### Minimum direct gaps of crystals that contain selenium

The following table gives minimum direct gaps for 8 crystals that contain selenium, as calculated by GPAW at the revPBE level. Input structures: relaxed with rev-vdW-DF2. The mean atomic mass listed for each crystal follows directly from its formula.

```
crystal    structure  minimum direct gap (eV)  mean atomic mass (u)
Pb8Se7S         Pmmm                    0.353                140.15
MoTeSe         P-6m2                    0.569                100.84
WMo3Te7Se       P3m1                    0.617                120.32
WTeSe          P-6m2                    0.639                130.14
WMoTe3Se        P3m1                    0.682                123.59
Sc2Ge2Se5      P-3m1                    0.800                 70.00
GeSe            Pnma                    0.916                 75.80
WMoSe4         P-6m2                    1.265                 99.28
```

Of all entries, WMoSe4 has the largest minimum direct gap, at 1.265 eV, and Pb8Se7S the smallest, at 0.353 eV. The data show a general tendency for minimum direct gap to fall as mean atomic mass rises. One exception: mean atomic mass is 130.14 u for WTeSe and 100.84 u for MoTeSe, while minimum direct gap is 0.639 eV for WTeSe and 0.569 eV for MoTeSe, so the minimum direct gap of WTeSe is larger despite its higher mean atomic mass. Mean atomic mass is almost equal for MoTeSe (100.84 u) and WMoSe4 (99.28 u), whereas minimum direct gap is 0.569 eV and 1.265 eV respectively.